## Sheets that contain sulfur: calculated interlayer binding energy, mean nearest-neighbour distance, electron affinity and minimum direct gap

Using PBE+D3(BJ) as implemented in GPAW, we computed the interlayer binding energy, mean nearest-neighbour distance, electron affinity and minimum direct gap of 9 sheets that contain sulfur. The table below summarizes these values.

| crystal | form | binding energy of the two layers (J/m²) | mean nearest-neighbour distance (Å) | electron affinity (eV) | minimum direct gap (eV) |
|---|---|---|---|---|---|
| GaS | parallel, S over a hollow | 0.28 | 2.36 | 3.89 | 2.2 |
| Bi2Se2S | parallel, Se over Bi | 0.34 | 2.87 | 5.01 | 0.6 |
| Bi2Te2S | turned 180°, Te over Te | 0.23 | 3.00 | 4.43 | 0.9 |
| WS2 | turned 180°, S over a hollow | 0.49 | 2.41 | 3.86 | 1.9 |
| MoS2 | parallel, S over S | 0.33 | 2.40 | 4.16 | 1.8 |
| In2S3 | parallel, S over S | 0.21 | 2.58 | 5.79 | 1.1 |
| InS | parallel, S over a hollow | 0.29 | 2.53 | 4.70 | 1.5 |
| SnS2 | turned 180°, S over S | 0.18 | 2.58 | 5.27 | 1.7 |
| ZrS2 | turned 180°, S over S | 0.27 | 2.56 | 5.44 | 1.6 |

The minimum direct gap ranges from 0.6 eV for Bi2Se2S up to 2.2 eV for GaS. As a rule, though not without exceptions, a larger mean nearest-neighbour distance goes along with a smaller minimum direct gap in this set. Compare SnS2 with InS. The mean nearest-neighbour distance is larger for SnS2 (2.58 Å against 2.53 Å), but the minimum direct gap of SnS2 is larger (1.7 eV against 1.5 eV).